Table of formation energy and net spin moment per atom for crystals that contain indium

For 8 crystals that contain indium, the table gives the formation energy and net spin moment per atom as calculated with PBE+U in VASP 6.6.1. Mean atomic masses are obtained from the formulas, independently of any calculation.

```
crystal	structure	formation energy (eV/atom)	net moment per atom (μB)	mean atomic mass (u)
GdIn4Co9	I4/mcm	0.07	0.28	81.92
In2Co2O5	P6_3/mmc	-1.61	0.00	47.50
MnInAg2F7	Imma	-2.29	0.00	47.13
Rb2InNiF6	Fm-3m	-2.63	0.12	45.84
Zn2InFeO5	P6_3/mmc	-1.80	0.56	42.38
Ca2In2FeO6	C2/m	-2.19	0.00	41.97
MnInFeO4	Imma	-1.90	0.00	41.37
Mn2InO4	spinel	-1.96	1.29	41.24
```

Between the net spin moment per atom and the mean atomic mass there is no clear relation in this data.